Here are 8 crystals that contain silicon with their bulk modulus and density. These values come from PET-OMAD-S calculations run in UPET.

```
crystal	bulk modulus (GPa)	density (g/cm³)
BaSi2 (P4_332)	51	4.321
TaV4Si3 (I4/mcm)	189	7.239
Y6SiPbC2 (P4/mmm)	80	5.937
Si4Ge7Sn5 (P3m1)	58	4.955
CaSi2 (R-3m)	62	2.436
Ti3TaSi4 (Pm)	157	6.215
NaInSi (P4/nmm)	32	3.764
LaYPt4Si4 (Cmmm)	143	10.398
```

- On the whole, density and bulk modulus rise together here. Where the density is higher, the bulk modulus is usually higher as well.
- BaSi2 and CaSi2 go against the trend. The density is higher for BaSi2 (4.321 g/cm³ versus 2.436 g/cm³), but the bulk modulus of BaSi2 (51 GPa) is lower than that of CaSi2 (62 GPa).
- Of all the entries, CaSi2 has the lowest density (2.436 g/cm³), while LaYPt4Si4 has the highest (10.398 g/cm³).